**Calculated effective hole mass and bulk modulus of crystals that contain sulfur**

The table lists the effective hole mass and bulk modulus of 10 crystals that contain sulfur, calculated with PBE+D3(BJ) in VASP.

```
crystal    structure  hole mass (mₑ)  bulk modulus (GPa)
GeS2           I-42d            0.57               25.04
BeSnS2            Cm            0.47               29.22
Ga4Se3S         P3m1            0.26               32.02
Al4SeS3         P3m1            0.57               33.90
InS             C2/m            0.30               35.66
HfPtSe2S2       P2/m            0.51               38.44
ZrHf4S10        C2/m            0.65               40.15
Pt2SnS6        P-31m            0.74               41.16
HfPtS4          P2/m            0.58               41.69
WS2         P6_3/mmc            0.63               66.07
```

Pt2SnS6 has the largest effective hole mass in the table at 0.74 mₑ, while Ga4Se3S has the smallest at 0.26 mₑ. In most cases, the effective hole mass is larger where the bulk modulus is higher. Compared with GeS2, InS has a higher bulk modulus, 35.66 GPa against 25.04 GPa, and nevertheless a smaller effective hole mass, 0.30 mₑ against 0.57 mₑ.